**Crystals that contain carbon: calculated densities of states near the Fermi level**

Using VASP at the r2SCAN level, I obtained the densities of states near the Fermi level for 12 crystals that contain carbon, as tabulated below. Before these calculations, I relaxed the crystal structures with a different method, PBEsol. The column of mean atomic masses reflects only the composition given by each formula, not the calculations.

```
crystal           mean atomic mass (u)  DOS within 0.2 eV of the Fermi level (states/eV per atom)
Si5Ge4C (R3m)                       44                                                       0.06
ZrTi2C3 (I4/mmm)                    37                                                       0.12
SiC (Ama2)                          20                                                       0.18
ZrHfCN (R3m)                        74                                                       0.23
MnCrB7C (Pm)                        19                                                       0.26
Zr2TaC2N (P-3m1)                    67                                                       0.26
GeSnPbC (R3m)                      103                                                       0.27
VW4C5 (P-6m2)                       85                                                       0.29
ZrNb3WC5 (R3m)                      61                                                       0.30
Ti4CN3 (C2/m)                       31                                                       0.35
YNi2B2C (I4/mmm)                    40                                                       0.46
TiSiSnC (Pmn2_1)                    52                                                       0.53
```

In these data, knowing the density of states near the Fermi level of a crystal says little about its mean atomic mass.